Maximum atomic spin moment, change in volume per atom and maximum gap near the Fermi level of zinc-doped crystals: Calculated Values

The table lists the maximum atomic spin moment, change in volume per atom and maximum gap near the Fermi level of 9 zinc-doped crystals, calculated with PBEsol in VASP.

| crystal | crystal structure | defect | max. spin moment of an atom (μB) | change in volume (%) | max. gap near the Fermi level (eV) |
|---|---|---|---|---|---|
| Ga2O3 | R-3c | Zn-doped, cell of 40 atoms | 0.1 | 0.46 | 2.5 |
| AlBO3 | R-3c | Zn-doped, cell of 40 atoms | 0.2 | 2.90 | 5.2 |
| LiVPO5 | Pnma | Zn-doped, cell of 32 atoms | 1.2 | 0.49 | 1.8 |
| NaScO2 | R-3m | Zn-doped, +4.5% biaxial strain in the (0001) plane, cell of 28 atoms | 0.3 | 0.32 | 2.4 |
| Ba3TiFe2O9 | P-3m1 | Zn-doped, cell of 30 atoms | 2.2 | 1.22 | 0.5 |
| LiAl4Cu3O8 | C2 | Zn-doped, cell of 32 atoms | 0.3 | 0.36 | 1.1 |
| CrCuS2 | R3m | Zn-doped, cell of 28 atoms | 2.8 | 0.94 | 0.3 |
| ScInO3 | R3c | Zn-doped, cell of 40 atoms | 0.1 | -0.93 | 2.8 |
| AlGaO3 | C2/m | Zn-doped, cell of 30 atoms | 0.1 | 0.81 | 3.3 |

The 3 crystals that contain aluminium have a mean maximum atomic spin moment of 0.2 μB, the others one of 1.1 μB. As the maximum gap near the Fermi level increases, the maximum atomic spin moment mostly decreases. The tendency fails for Zn-doped AlBO3 and Zn-doped Ga2O3. Although Zn-doped AlBO3 has the larger maximum gap near the Fermi level, 5.2 eV against 2.5 eV, its maximum atomic spin moment of 0.2 μB is larger than the 0.1 μB of Zn-doped Ga2O3.